Calculated surface energy and mean nearest-neighbour distance for films with (100) faces

Below are the surface energy and mean nearest-neighbour distance of 16 films with (100) faces. All values were calculated with MACE-MPA-0 in MACE 0.3.16.

| crystal | crystal structure | film | surface energy (J/m²) | mean nearest-neighbour distance (Å) |
|---|---|---|---|---|
| LaScTe(100) | P4/nmm | 6.7 Å | 0.7 | 3.083 |
| AlGa2Bi3(100) | I-4m2 | 4.5 Å | 0.3 | 2.758 |
| Rh5Ir(100) | C2/m | 6.6 Å | 1.9 | 2.711 |
| SrFePdGe2(100) | I-4m2 | 6.4 Å | 1.0 | 2.585 |
| WMoSi4(100) | C2/m | 7.9 Å | 2.3 | 2.571 |
| TiCu2Mo(100) | Pmn2_1 | 8.8 Å | 1.7 | 2.532 |
| PtGe(100) | Pnma | 8.7 Å | 1.2 | 2.503 |
| FeNi(100) | C2/m | 16.2 Å | 2.2 | 2.488 |
| MgNb2S4(100) | Pnnm | 14.3 Å | 1.2 | 2.472 |
| CeGaNi2As(100) | I4mm | 6.1 Å | 1.2 | 2.466 |
| FeNi4(100) | C2/m | 7.2 Å | 2.6 | 2.414 |
| Co2NiSi6(100) | I4/mmm | 5.7 Å | 1.5 | 2.301 |
| PtRuO4(100) | Cmmm | 6.4 Å | 0.9 | 1.951 |
| LuNi2B2C(100) | I4/mmm | 3.5 Å | 2.0 | 1.833 |
| HfCdAs2O8(100) | I-4m2 | 6.9 Å | 0.3 | 1.807 |
| TiSiO4(100) | C2/m | 13.3 Å | 0.8 | 1.802 |

The mean nearest-neighbour distance is almost equal for SrFePdGe2(100) and WMoSi4(100), at 2.585 Å and 2.571 Å, while the surface energy differs clearly, at 1.0 J/m² and 2.3 J/m². No clear connection between the mean nearest-neighbour distance and the surface energy can be seen in this table. Grouping the crystals shows that the 3 which contain oxygen reach a mean surface energy of 0.7 J/m², against 1.5 J/m² for the others.